None of the numbers in this table were measured. They are the density of states near the Fermi level, volume per atom and density of 7 crystals of space group P6_3/mmc, computed with PBEsol in GPAW. Only the mean atomic mass does not come from the calculations, since it is determined by the formula.

```
crystal  DOS within 0.2 eV of the Fermi level (states/eV per atom)  volume per atom (Å³)  density (g/cm³)  mean atomic mass (u)
TlCuI3                                                       0.621                31.555             6.83                129.73
CsTaTe3                                                      0.442                34.162             6.77                139.33
InAuPd                                                       0.327                17.242            13.43                139.40
Cu                                                           0.308                11.461             9.21                 63.55
Zr2InC                                                       0.281                17.819             7.21                 77.32
Ag                                                           0.274                16.666            10.75                107.87
Cu3P                                                         0.077                12.376             7.43                 55.40
```

There is a general tendency in the table for a larger volume per atom to go along with a lower density. Compare InAuPd and Cu: the volume per atom is larger for InAuPd (17.242 Å³, against 11.461 Å³), while the density is higher (13.43 g/cm³, against 9.21 g/cm³). Why is InAuPd denser than Cu despite its larger volume per atom? The difference in average atomic mass, 139.40 u against 63.55 u, accounts for it fully. The highest density belongs to InAuPd (13.43 g/cm³), while CsTaTe3 has the lowest (6.77 g/cm³).